# Results for crystals that contain zinc: Debye temperature, Poisson's ratio, elastic constant C13 and volume per atom

For each of 16 crystals that contain zinc, the workflow calculated the Debye temperature, Poisson's ratio, elastic constant C13 and volume per atom with PBEsol, using VASP 6.6.1. The results are collected in the following table.

```
crystal            elastic Debye temperature (K)  Poisson's ratio  C13 (GPa)  volume per atom (Å³)
HgZnTe2 (P3m1)                               167           0.3289         28                  31.2
ZnHgSe2 (R3m)                                190           0.3463         40                  25.6
Zn2CdTe3 (P3m1)                              197           0.3164         30                  30.0
Zn2TeSe (P-4m2)                              241           0.3026         46                  25.1
ThZn2 (P6/mmm)                               244           0.3004         70                  20.7
MgZnSe2 (P-4m2)                              249           0.3416         47                  24.2
Zn2HgS3 (P3m1)                               259           0.3369         49                  21.2
Zn3CdTeS3 (P3m1)                             268           0.3247         40                  22.7
Zn3Pd (P-6m2)                                289           0.3475         89                  14.2
Zn3CdS4 (P3m1)                               306           0.3290         47                  20.5
ZnCdSi2As4 (I-4)                             324           0.2752         55                  22.6
Zn3CdSiSnO8 (R3m)                            326           0.4177        134                  11.2
MgZn4O5 (I-4m2)                              414           0.3679        127                  11.8
ZnBeGeSnP4 (I-4)                             427           0.2418         57                  19.7
ZnSiP2 (I-42d)                               500           0.2509         69                  18.7
MgZnO2 (R-3m)                                631           0.2871         99                   9.5
```

Comparing the columns shows that a lower elastic constant C13 mostly accompanies a larger volume per atom, even if the pattern has exceptions. One exception is ZnCdSi2As4 compared with Zn3CdS4. Although the volume per atom of ZnCdSi2As4 is larger, at 22.6 Å³ against 20.5 Å³, its elastic constant C13 of 55 GPa is higher than the 47 GPa of Zn3CdS4. Among all entries, Zn3CdSiSnO8 shows the highest elastic constant C13 and HgZnTe2 the lowest elastic constant C13, with values of 134 GPa and 28 GPa respectively. A mean elastic constant C13 of 120 GPa is found for the 3 crystals that contain oxygen, and one of 51 GPa for the remaining crystals.